Computed values: volume per atom and density of crystals of two elements

Below you will find 11 crystals of two elements. Their volume per atom and density were calculated with PW91, and VASP was the program used. The column with the mean atomic mass is worked out from the formula and is not an output of the calculations.

```
crystal             mean atomic mass (u)  volume per atom (Å³)  density (g/cm³)
CuPt (P4/nmm)                      129.3                 13.94            15.40
TiPt (CsCl type)                   121.5                 16.14            12.50
TaSe2 (CdI2 type)                  113.0                 24.01             7.81
LiHg (CsCl type)                   103.8                 18.89             9.12
Cu3Au (Cu3Au type)                  96.9                 13.59            11.84
SnSe2 (CdI2 type)                   92.2                 29.44             5.20
TiPd (P4/mmm)                       77.1                 15.62             8.20
MgTe (wurtzite)                     76.0                 34.42             3.66
HfO2 (rutile)                       70.2                 12.68             9.19
BaO2 (I4/mmm)                       56.4                 17.29             5.42
CsMg3 (Pmm2)                        51.5                 37.97             2.25
```

Among these crystals, CsMg3 has the largest volume per atom (37.97 Å³). The smallest value, 12.68 Å³, is found for HfO2. One trend stands out: when the volume per atom is larger, the density is in most cases lower. Not every pair follows it. Compare CuPt and HfO2: the volume per atom of CuPt is 13.94 Å³, that of HfO2 is 12.68 Å³, but for the density we find 15.40 g/cm³ for CuPt and 9.19 g/cm³ for HfO2, so the density of CuPt is higher. Although the atoms of CuPt take up more room than those of HfO2, they are heavier on average (129.3 u against 70.2 u). Density is mean atomic mass over volume per atom, and here the larger mass outweighs the larger volume, so CuPt is denser.